Crystals that contain germanium: volume per atom and density

Listed: volume per atom and density of 7 crystals that contain germanium, computed with PET-MAD-S 1.6 in UPET. The mean atomic mass column is fixed by composition and is not a result of the calculations.

| crystal | structure | mean atomic mass (u) | volume per atom (Å³) | density (g/cm³) |
|---|---|---|---|---|
| GeSn2Se3 | P-3m1 | 91 | 25.703 | 5.889 |
| Si8Ge7C | Pm | 47 | 19.922 | 3.882 |
| LaRu2Ge2 | I4/mmm | 97 | 18.909 | 8.541 |
| Ir3Ge7 | Im-3m | 109 | 16.557 | 10.882 |
| TiNbSi3Ge | C222 | 50 | 14.624 | 5.633 |
| Si2Ge5C3 | Cm | 46 | 14.147 | 5.345 |
| ZrSiGe2O6 | Pmm2 | 36 | 12.415 | 4.822 |

- A higher mean atomic mass mostly goes with a higher density here.
- Compare Si8Ge7C (mean atomic mass 47 u, density 3.882 g/cm³) with Si2Ge5C3 (mean atomic mass 46 u, density 5.345 g/cm³). Si8Ge7C has the higher mean atomic mass, yet the lower density.
- The density of Si8Ge7C is below that of Si2Ge5C3 in spite of heavier atoms. This follows from the larger volume per atom of Si8Ge7C, 19.922 Å³ against 14.147 Å³, since density equals mean atomic mass divided by volume per atom.
- At 10.882 g/cm³, the density of Ir3Ge7 is the highest in the table. The lowest is that of Si8Ge7C, at 3.882 g/cm³.
- Averaged over the 4 crystals that contain silicon, the density is 4.920 g/cm³. Over the remaining crystals it is 8.437 g/cm³.